## Band gap, ionisation energy and surface energy of films that contain sodium

Calculated band gap, ionisation energy and surface energy of 16 films that contain sodium (PBE, Quantum ESPRESSO).

<table>
<tr><th>crystal</th><th>crystal structure</th><th>film</th><th>band gap (eV)</th><th>ionisation energy (eV)</th><th>surface energy (J/m²)</th></tr>
<tr><td>NaTaO3(001)</td><td>Pnma</td><td>11.1 Å</td><td>3.0</td><td>6.266</td><td>1.0</td></tr>
<tr><td>Na6PbO5(100)</td><td>I4mm</td><td>11.7 Å</td><td>0.2</td><td>3.650</td><td>0.8</td></tr>
<tr><td>NaBiTe2(11-20)</td><td>R-3m</td><td>6.8 Å</td><td>0.4</td><td>4.493</td><td>0.4</td></tr>
<tr><td>NaS(10-10)</td><td>P-62m</td><td>17.7 Å</td><td>0.4</td><td>3.756</td><td>0.4</td></tr>
<tr><td>Na4SnS4(001)</td><td>P-42_1c</td><td>10.5 Å</td><td>2.0</td><td>5.876</td><td>0.4</td></tr>
<tr><td>NaF(001)</td><td>rock salt</td><td>7.0 Å</td><td>5.5</td><td>6.779</td><td>0.3</td></tr>
<tr><td>Na3Ag2Cl5(11-20)</td><td>R-3m</td><td>8.1 Å</td><td>2.7</td><td>5.707</td><td>0.2</td></tr>
<tr><td>K4NaCl5(11-20)</td><td>R-3m</td><td>8.8 Å</td><td>4.3</td><td>5.917</td><td>0.2</td></tr>
<tr><td>Na3Ag2F5(010)</td><td>Immm</td><td>4.9 Å</td><td>1.7</td><td>5.212</td><td>0.2</td></tr>
<tr><td>Na2HgO2(110)</td><td>I4/mmm</td><td>7.4 Å</td><td>2.0</td><td>4.784</td><td>0.2</td></tr>
<tr><td>Na2MnCl4(010)</td><td>Pbam</td><td>12.0 Å</td><td>2.2</td><td>5.733</td><td>0.2</td></tr>
<tr><td>Na2Ag2TeO(100)</td><td>Cmm2</td><td>12.2 Å</td><td>1.2</td><td>4.316</td><td>0.2</td></tr>
<tr><td>NaBr(001)</td><td>rock salt</td><td>9.1 Å</td><td>4.2</td><td>6.395</td><td>0.1</td></tr>
<tr><td>K2NaCl3(110)</td><td>I4/mmm</td><td>12.4 Å</td><td>4.8</td><td>6.247</td><td>0.1</td></tr>
<tr><td>Na2ClF(110)</td><td>P4/mmm</td><td>10.6 Å</td><td>5.0</td><td>6.742</td><td>0.0</td></tr>
<tr><td>NaCuCl2(11-20)</td><td>P3m1</td><td>6.1 Å</td><td>2.2</td><td>4.816</td><td>0.0</td></tr>
</table>

A higher ionisation energy tends to go with a larger band gap, with some exceptions. The trend does not hold for NaTaO3(001) and K4NaCl5(11-20). NaTaO3(001) has the higher ionisation energy, 6.266 eV against 5.917 eV, but its band gap is smaller, 3.0 eV against 4.3 eV. Likewise, Na4SnS4(001) has a higher ionisation energy than Na3Ag2Cl5(11-20) (5.876 eV against 5.707 eV), and its band gap (2.0 eV) is nonetheless smaller than that of Na3Ag2Cl5(11-20) (2.7 eV). Na4SnS4(001) and K4NaCl5(11-20) have nearly the same ionisation energy (5.876 eV and 5.917 eV) but a clearly different band gap (2.0 eV and 4.3 eV).